For 11 carbon-doped crystals, the maximum atomic spin moment and maximum gap near the Fermi level were computed with HSE06 in VASP. The table shows them. Before these calculations, the structures were relaxed with PBEsol, a different method.

```
crystal   crystal structure                                                            defect  max. spin moment of an atom (μB)  max. gap near the Fermi level (eV)
Al3NO3                 R-3m                                         C-doped, cell of 28 atoms                              0.40                               2.714
GaAl3N4               P-43m                                         C-doped, cell of 32 atoms                              0.29                               3.271
AlN               rock salt                                         C-doped, cell of 32 atoms                              0.20                               5.048
InAlN2                  R3m                                         C-doped, cell of 28 atoms                              0.26                               1.117
Si3N4                P6_3/m                                         C-doped, cell of 42 atoms                              0.38                               2.743
AlBN2                  C222  C-doped, +3% biaxial strain in the (110) plane, cell of 32 atoms                              0.23                               2.402
Y2ScAlN4                R3m                                         C-doped, cell of 32 atoms                              0.31                               0.832
BeSiN2                I-42d                                         C-doped, cell of 32 atoms                              0.35                               2.024
Ge3N4                 Fd-3m                                         C-doped, cell of 28 atoms                              0.30                               1.624
Si2GeN4                Imma                                         C-doped, cell of 28 atoms                              0.32                               1.515
Mg4HfN4               P-43m                                         C-doped, cell of 36 atoms                              0.34                               1.681
```

Of the crystals in the table, C-doped AlN has the largest maximum gap near the Fermi level, 5.048 eV, and C-doped Y2ScAlN4 the smallest maximum gap near the Fermi level, 0.832 eV. Sorting by maximum atomic spin moment does not sort the maximum gap near the Fermi level in any recognizable way.